Calculated values of mean nearest-neighbour distance and density follow for 16 crystals that contain niobium. Method: PET-MAD-S 1.6. Program: UPET.

| crystal | mean nearest-neighbour distance (Å) | density (g/cm³) |
|---|---|---|
| CsNbF6 (R-3) | 2.0576 | 3.9 |
| LiNbO3 (Amm2) | 1.8612 | 3.9 |
| Zr2Ti4NbN7 (R-3m) | 2.1749 | 6.4 |
| Zr2NbC3 (Immm) | 2.2908 | 7.0 |
| TaNbIn2O8 (P2) | 1.9568 | 7.3 |
| TiNb2N3 (C2/m) | 2.1298 | 7.4 |
| Ta2NbWSe8 (P2/m) | 2.5497 | 7.9 |
| Nb8C3N5 (Pmmm) | 2.1921 | 8.0 |
| NbWSi2Ge2 (C2/m) | 2.6638 | 9.0 |
| Ta4Nb4As3P5 (Pm) | 2.5425 | 9.3 |
| TaNb2CN2 (Immm) | 2.1782 | 10.2 |
| TaNb2N3 (R32) | 2.2252 | 10.4 |
| TaNb3Mo2 (P-3m1) | 2.8024 | 10.5 |
| Nb4W3Mo (Pm) | 2.7695 | 12.5 |
| Ta4NbN5 (P-6m2) | 2.2161 | 13.7 |
| Ta3Nb (P4/mmm) | 2.8699 | 14.5 |

Ta3Nb has the largest mean nearest-neighbour distance in the table, at 2.8699 Å. LiNbO3 has the smallest, at 1.8612 Å. Sorting by mean nearest-neighbour distance roughly sorts by density too. A larger mean nearest-neighbour distance mostly means a higher density. The trend fails for NbWSi2Ge2 and Ta4NbN5. Of the two, NbWSi2Ge2 has the larger mean nearest-neighbour distance, at 2.6638 Å against 2.2161 Å. Yet its density of 9.0 g/cm³ is lower than the 13.7 g/cm³ of Ta4NbN5. The mean nearest-neighbour distance of Nb8C3N5 is 2.1921 Å, close to the 2.2161 Å of Ta4NbN5. The density is not close: 8.0 g/cm³ for Nb8C3N5, 13.7 g/cm³ for Ta4NbN5.